## Crystals that contain silicon: calculated Debye temperature, elastic constant C44 and elastic constant C12

All entries in the table below, the Debye temperature, elastic constant C44 and elastic constant C12 of 19 crystals that contain silicon, are results of calculations with PET-OMAD-S performed in UPET.

| crystal | elastic Debye temperature (K) | C44 (GPa) | C12 (GPa) |
|---|---|---|---|
| ReSi (P2_13) | 377.17 | 130.07 | 204.2 |
| Ni3Si (Cu3Au type) | 556.08 | 131.98 | 184.9 |
| SiC7 (P-43m) | 1641.52 | 356.58 | 168.6 |
| ZrSiGe4N8 (R3m) | 677.10 | 99.32 | 155.8 |
| ZrNiRuSi2 (I-4m2) | 475.29 | 91.72 | 148.0 |
| ZrSiO (P4/nmm) | 614.22 | 95.59 | 133.4 |
| Si3Ge3N8 (P3) | 733.35 | 99.93 | 126.4 |
| LaIr2Si2 (I4/mmm) | 387.61 | 110.75 | 124.8 |
| ScAuSi (half-Heusler) | 297.57 | 59.20 | 103.5 |
| YCo2Si2 (I4/mmm) | 547.08 | 112.92 | 100.5 |
| TaSi2C3 (I-4m2) | 521.46 | 66.07 | 77.8 |
| Si14GeC (P-42m) | 572.34 | 66.64 | 70.6 |
| ScCu2Si2 (I4/mmm) | 462.46 | 66.38 | 69.4 |
| VSi2 (P6_222) | 762.09 | 124.71 | 57.7 |
| Si5Ge3 (P-43m) | 437.21 | 58.62 | 57.1 |
| Mg2SiGeSe6 (R3) | 291.97 | 23.44 | 44.6 |
| ZnSiBiAs (R3m) | 218.19 | 15.47 | 41.4 |
| SrMg2Si2 (P-3m1) | 254.69 | 22.56 | 36.6 |
| BaMg2Si2 (I4/mmm) | 394.24 | 46.73 | 18.9 |

There is a general tendency for the Debye temperature to be higher where the elastic constant C44 is higher. A counterexample is provided by ReSi and Si14GeC. With an elastic constant C44 of 130.07 GPa, ReSi lies above Si14GeC at 66.64 GPa, but its Debye temperature, at 377.17 K, is lower than the 572.34 K found for Si14GeC. For the 3 crystals that contain carbon, the Debye temperature averages 911.77 K. The other crystals in the table average 467.90 K.